All values in the table come from PET-OMAD-S calculations in UPET 0.3.1, and they cover the change in volume per atom and distance to the site's neighbours of 8 point defects in crystals that contain bromine.

```json
[
  {"crystal": "CdSbS2Br", "crystal structure": "C2/m", "defect": "Na-doped, cell of 30 atoms", "change in volume (%)": -0.01, "mean distance to neighbours (Å)": 2.804},
  {"crystal": "Sc2PBr3", "crystal structure": "P4/mmm", "defect": "S-doped, cell of 24 atoms", "change in volume (%)": -0.41, "mean distance to neighbours (Å)": 2.697},
  {"crystal": "CaMgAsBr", "crystal structure": "Pmm2", "defect": "P-doped, cell of 32 atoms", "change in volume (%)": -0.41, "mean distance to neighbours (Å)": 2.580},
  {"crystal": "LiBr", "crystal structure": "wurtzite", "defect": "Cu-doped, cell of 36 atoms", "change in volume (%)": -0.74, "mean distance to neighbours (Å)": 2.437},
  {"crystal": "Cu2SeBr", "crystal structure": "R3m", "defect": "Cl-doped, cell of 28 atoms", "change in volume (%)": -1.09, "mean distance to neighbours (Å)": 2.349},
  {"crystal": "RbBr", "crystal structure": "Immm", "defect": "25% Sr, +3% biaxial strain in the (110) plane", "change in volume (%)": -1.54, "mean distance to neighbours (Å)": 3.311},
  {"crystal": "CsGeBr3", "crystal structure": "R3m", "defect": "Ga-doped, cell of 35 atoms", "change in volume (%)": -1.98, "mean distance to neighbours (Å)": 2.777},
  {"crystal": "NaLiAu2I2Br4", "crystal structure": "P1", "defect": "16.7% Se", "change in volume (%)": -2.11, "mean distance to neighbours (Å)": 2.623}
]
```

For these crystals, the change in volume per atom does not follow the distance to the site's neighbours in any obvious way. With 2.804 Å for Na-doped CdSbS2Br and 2.777 Å for Ga-doped CsGeBr3, the distance to the site's neighbours is close, but the change in volume per atom comes out at -0.01 % and -1.98 % respectively. In terms of distance to the site's neighbours, the range runs from 2.349 Å for Cl-doped Cu2SeBr up to 3.311 Å for RbBr with 25% Sr.